Calculations with PBEsol, run in VASP, provide the mean nearest-neighbour distance and density of the 6 crystals that contain mercury below. The mean atomic mass listed here derives from the formula and needs no calculation.

```
crystal            mean nearest-neighbour distance (Å)  density (g/cm³)  mean atomic mass (u)
ZnCd2HgSe4 (Cm)                                 2.5439            6.231                   101
CdHg2Se3 (C2)                                   2.5505            8.203                   125
Hg2SeS (Cm)                                     2.5799            7.807                   128
Cd4HgSe5 (P3m1)                                 2.6417            6.105                   105
Hg3PbTe4 (Cm)                                   2.8298            7.979                   165
HgPb4Se5 (I4/mmm)                               2.9128            8.622                   142
```

The density ranges from 6.105 g/cm³ for Cd4HgSe5 to 8.622 g/cm³ for HgPb4Se5. A higher mean atomic mass generally goes along with a higher density in this table, although the trend is not strict. Against the trend, the density of Hg2SeS is lower than that of CdHg2Se3, 7.807 g/cm³ against 8.203 g/cm³, although its mean atomic mass is higher, 128 u against 125 u. The lower density of Hg2SeS compared with CdHg2Se3 comes from the volume per atom, 27.2 Å³ against 25.3 Å³. This outweighs the heavier atoms of Hg2SeS. Averaged over the 3 crystals that contain cadmium, the density is 6.846 g/cm³. The remaining crystals average 8.136 g/cm³.